# Table of density of states near the Fermi level and Fermi velocity for crystals with the bcc structure

For each of 8 crystals with the bcc structure, the file records the density of states near the Fermi level and Fermi velocity as calculated with WC using FLEUR. Structures were taken as relaxed with r2SCAN prior to the calculations reported here.

<table>
<tr><th>crystal</th><th>DOS within 0.2 eV of the Fermi level (states/eV per atom)</th><th>mean Fermi velocity (×10⁵ m/s)</th></tr>
<tr><td>La</td><td>2.962</td><td>2.8</td></tr>
<tr><td>V</td><td>1.799</td><td>3.9</td></tr>
<tr><td>Sr</td><td>1.397</td><td>2.6</td></tr>
<tr><td>Pd</td><td>1.289</td><td>4.8</td></tr>
<tr><td>Cs</td><td>1.287</td><td>5.6</td></tr>
<tr><td>Mo</td><td>0.633</td><td>7.7</td></tr>
<tr><td>Sn</td><td>0.589</td><td>14.6</td></tr>
<tr><td>W</td><td>0.469</td><td>8.0</td></tr>
</table>

On the whole, density of states near the Fermi level and Fermi velocity move in opposite directions: where the density of states near the Fermi level is higher, the Fermi velocity tends to be lower. One counter-example is La, whose density of states near the Fermi level of 2.962 states/eV per atom is higher than the 1.397 states/eV per atom of Sr. Even so, its Fermi velocity is higher, at 2.8 ×10⁵ m/s compared with 2.6 ×10⁵ m/s. At 2.962 states/eV per atom, the density of states near the Fermi level of La is the highest in the table, whereas that of W, at 0.469 states/eV per atom, is the lowest.